## Computed mean nearest-neighbour distance and bulk modulus for crystals of space group P-6m2

The table gives the mean nearest-neighbour distance and bulk modulus of 7 crystals of space group P-6m2, all of which I computed at the PET-OMat-S level using UPET 0.3.1.

| crystal | mean nearest-neighbour distance (Å) | bulk modulus (GPa) |
|---|---|---|
| Cr2WN3 | 2.081 | 224.0 |
| TaNb2C3 | 2.274 | 268.6 |
| Nb4AlGaC2 | 2.362 | 166.8 |
| MgCo6Si2Ge4 | 2.413 | 160.9 |
| Fe2SiSn | 2.438 | 130.9 |
| Ag4PtIr3 | 2.759 | 183.1 |
| GaAg6Sn | 2.946 | 73.8 |

Across the table, the bulk modulus and the mean nearest-neighbour distance broadly move in opposite directions. An exception: Ag4PtIr3 has a higher bulk modulus than MgCo6Si2Ge4 (183.1 GPa against 160.9 GPa), yet its mean nearest-neighbour distance of 2.759 Å is larger than the 2.413 Å of MgCo6Si2Ge4. I find the highest bulk modulus for TaNb2C3 and the lowest for GaAg6Sn, at 268.6 GPa and 73.8 GPa respectively.